Crystals that contain tungsten, calculated electron–phonon coupling constant, density and c-axis phonon-limited resistivity at 300 K

Given below: electron–phonon coupling constant, density and c-axis phonon-limited resistivity at 300 K of 11 crystals that contain tungsten. All values were calculated with PBEsol, using the unnamed code.

| crystal | structure | electron–phonon coupling λ | density (g/cm³) | c-axis phonon-limited resistivity at 300 K (μΩ cm) |
|---|---|---|---|---|
| HfTiWC3 | P3m1 | 1.44 | 11.524 | 60.1 |
| WGe2 | I4/mmm | 0.44 | 12.215 | 23.4 |
| TaAl5CuW | P4/mmm | 0.37 | 7.865 | 83.3 |
| HfVWC2 | R3m | 0.34 | 12.307 | 19.7 |
| WMoSiC | P3m1 | 0.31 | 10.756 | 13.8 |
| W2SiC | P-6m2 | 0.31 | 13.641 | 11.7 |
| W5Mo3 | P4/mmm | 0.31 | 16.115 | 5.9 |
| W3Mo | P4_2/mmc | 0.29 | 16.949 | 14.8 |
| Nb2WCN2 | P-6m2 | 0.24 | 10.675 | 174.0 |
| TaCo6W | P-6m2 | 0.21 | 13.165 | 11.0 |
| WSiGe | P4/nmm | 0.11 | 11.141 | 11.9 |

In most cases, the crystal with the higher density has the lower c-axis phonon-limited resistivity at 300 K. Counterexample: WGe2 and WMoSiC. Density: 12.215 g/cm³ and 10.756 g/cm³. C-axis phonon-limited resistivity at 300 K: 23.4 μΩ cm and 13.8 μΩ cm. So WGe2 has the higher density and yet the higher c-axis phonon-limited resistivity at 300 K. Though WMoSiC and Nb2WCN2 differ little in density (10.756 g/cm³ against 10.675 g/cm³), their c-axis phonon-limited resistivities at 300 K differ clearly (13.8 μΩ cm against 174.0 μΩ cm). The 3 crystals that contain molybdenum have a mean density of 14.607 g/cm³, the others one of 11.567 g/cm³. W3Mo has the highest density in the table, 16.949 g/cm³, and TaAl5CuW the lowest, 7.865 g/cm³.